Calculated density of states near the Fermi level and maximum zone-centre phonon frequency without LO shift for crystals that contain aluminium

Listed here are 19 crystals that contain aluminium together with their density of states near the Fermi level and maximum zone-centre phonon frequency without LO shift. The values were computed with PBEsol in VASP 6.6.1.

```
crystal,structure,DOS within 0.2 eV of the Fermi level (states/eV per atom),"max. phonon at Γ, no LO shift (cm⁻¹)"
Al4SbP3,R3m,0.049,436
AlGaBi2,R3m,0.055,282
AlGa2As2N,P3m1,0.072,549
Li2AlPTe,P4/mmm,0.186,445
Zn2AlPd,F-43m,0.199,250
Lu3AlC,Pm-3m,0.216,377
CaAl6,Pm-3m,0.220,549
AlMoB,Cmcm,0.229,777
Al2Ni,I4/mmm,0.262,454
Hf2AlC,P6_3/mmc,0.290,618
YAl3,Cu3Au type,0.315,299
Hf2AlN,R-3m,0.333,555
Al2CdCu,P-3m1,0.335,285
Al6Ag,R-3,0.360,293
MgAlPt2,P2_1,0.409,351
Al2CuPd,P-3m1,0.449,276
TiNbAl2,Pmmm,0.658,318
TaAl4W,P4/mmm,0.802,344
Al2Mo3,P4/mbm,0.835,493
```

Among these crystals the density of states near the Fermi level is highest for Al2Mo3 (0.835 states/eV per atom) and lowest for Al4SbP3 (0.049 states/eV per atom). No clear connection between the maximum zone-centre phonon frequency without LO shift and the density of states near the Fermi level is apparent in these data.